### Table of mean nearest-neighbour distance and density for crystals of space group Cmmm

The following data cover 16 crystals of space group Cmmm. Their mean nearest-neighbour distance and density were calculated with r2SCAN, using VASP. Mean atomic masses are taken from the formulae and do not come from the calculations.

| crystal | mean atomic mass (u) | mean nearest-neighbour distance (Å) | density (g/cm³) |
|---|---|---|---|
| TiNbAl6 | 37.83 | 2.6982 | 4.006 |
| NbAl6Mo | 43.84 | 2.6853 | 4.767 |
| VSi | 39.51 | 2.4711 | 5.155 |
| Sr3Zr2SnO9 | 47.20 | 2.2120 | 5.592 |
| Al2In2SbAs2P | 73.27 | 2.7138 | 5.653 |
| ZnCdO2 | 52.45 | 2.0236 | 5.930 |
| Ta2CuAgS6 | 72.57 | 2.4624 | 6.079 |
| CdSn2Pb3S6 | 96.98 | 2.8101 | 6.432 |
| HfTi2Pb3Se9 | 107.10 | 2.6054 | 6.621 |
| Ga4Sb3As | 89.89 | 2.8874 | 6.736 |
| Al6NiCu2Ru3 | 54.24 | 2.5401 | 6.960 |
| WMoSi4 | 65.36 | 2.5879 | 8.095 |
| Ta2NiO6 | 57.40 | 1.9521 | 8.394 |
| AgBi3 | 183.70 | 3.3118 | 10.666 |
| Al3Pt2Ru | 95.36 | 2.6067 | 11.436 |
| ScNiPt4 | 147.33 | 2.5881 | 14.902 |

On the whole, a higher density goes with a higher mean atomic mass. Compare Ta2NiO6 with CdSn2Pb3S6: the density is 8.394 g/cm³ for Ta2NiO6 and 6.432 g/cm³ for CdSn2Pb3S6, so higher for Ta2NiO6, whereas the mean atomic mass of Ta2NiO6, 57.40 u, is lower than that of CdSn2Pb3S6, 96.98 u. The lower density of CdSn2Pb3S6 compared with Ta2NiO6, despite its heavier atoms, comes from its larger volume per atom, 25.037 Å³ as opposed to 11.354 Å³. Density is mean atomic mass over volume per atom. The comparison of Al6NiCu2Ru3 with Al2In2SbAs2P gives a further exception. The density is 6.960 g/cm³ for Al6NiCu2Ru3 and 5.653 g/cm³ for Al2In2SbAs2P, so Al6NiCu2Ru3 has the higher density, yet its mean atomic mass of 54.24 u is lower than the value of 73.27 u for Al2In2SbAs2P. Density equals the mean atomic mass divided by the volume per atom. For Al2In2SbAs2P the volume per atom is 21.522 Å³ and for Al6NiCu2Ru3 it is 12.940 Å³, and this outweighs the heavier atoms of Al2In2SbAs2P, making it the less dense crystal.

The calculations do not indicate whether all the crystals can be prepared, and some have so far existed only on paper.